I ran PBEsol calculations in VASP 6.6.1 for 17 crystals that contain germanium and collected their density, static permittivity and Poisson's ratio in the table below.

```json
[
  {"crystal": "Si2GeSnO8", "structure": "Imm2", "density (g/cm³)": 5.57, "static relative permittivity": 29, "Poisson's ratio": 0.2703},
  {"crystal": "Ca2SiGeO6", "structure": "Fm-3m", "density (g/cm³)": 4.70, "static relative permittivity": 29, "Poisson's ratio": 0.2262},
  {"crystal": "TaIrGe", "structure": "half-Heusler", "density (g/cm³)": 13.97, "static relative permittivity": 26, "Poisson's ratio": 0.3328},
  {"crystal": "ZrHfTiGeO8", "structure": "I-4", "density (g/cm³)": 6.88, "static relative permittivity": 24, "Poisson's ratio": 0.3970},
  {"crystal": "ZrSiGeSnO8", "structure": "Pm", "density (g/cm³)": 5.76, "static relative permittivity": 18, "Poisson's ratio": 0.2852},
  {"crystal": "ZrGe2SnO8", "structure": "Cmmm", "density (g/cm³)": 6.09, "static relative permittivity": 18, "Poisson's ratio": 0.2892},
  {"crystal": "ZrGeO4", "structure": "Pc", "density (g/cm³)": 5.98, "static relative permittivity": 17, "Poisson's ratio": 0.3154},
  {"crystal": "YTaGe2O8", "structure": "I-4m2", "density (g/cm³)": 6.35, "static relative permittivity": 15, "Poisson's ratio": 0.3146},
  {"crystal": "Si2GeSnO8", "structure": "P2", "density (g/cm³)": 5.70, "static relative permittivity": 14, "Poisson's ratio": 0.2791},
  {"crystal": "SiGe2SnO8", "structure": "Pm", "density (g/cm³)": 6.00, "static relative permittivity": 13, "Poisson's ratio": 0.2668},
  {"crystal": "ZrHfGe2O8", "structure": "P-4m2", "density (g/cm³)": 6.08, "static relative permittivity": 13, "Poisson's ratio": 0.3581},
  {"crystal": "SiGeO4", "structure": "Cmmm", "density (g/cm³)": 5.29, "static relative permittivity": 12, "Poisson's ratio": 0.2371},
  {"crystal": "SiGe5N8", "structure": "I-4", "density (g/cm³)": 5.43, "static relative permittivity": 12, "Poisson's ratio": 0.2765},
  {"crystal": "In2SiGeO7", "structure": "Cm", "density (g/cm³)": 5.35, "static relative permittivity": 11, "Poisson's ratio": 0.3266},
  {"crystal": "MgZnGeO4", "structure": "Imma", "density (g/cm³)": 5.25, "static relative permittivity": 11, "Poisson's ratio": 0.2965},
  {"crystal": "GeCS4", "structure": "I-4", "density (g/cm³)": 3.09, "static relative permittivity": 9, "Poisson's ratio": 0.2111},
  {"crystal": "NaLiGeTeO6", "structure": "R3", "density (g/cm³)": 4.58, "static relative permittivity": 9, "Poisson's ratio": 0.2270}
]
```

On the whole, the density is higher where the Poisson's ratio is higher. In2SiGeO7 and SiGe2SnO8 go against this. In2SiGeO7 has the higher Poisson's ratio of the two, 0.3266 compared with 0.2668, but its density, 5.35 g/cm³, is lower than the 6.00 g/cm³ of SiGe2SnO8.

Likewise, MgZnGeO4 does not follow the trend when set against Si2GeSnO8 (Imm2): with 0.2965 its Poisson's ratio is higher than the 0.2703 of Si2GeSnO8 (Imm2), and still its density is lower (5.25 g/cm³ vs. 5.57 g/cm³). Mean Poisson's ratio: 0.3290 for the 5 crystals that contain zirconium, 0.2721 for the others.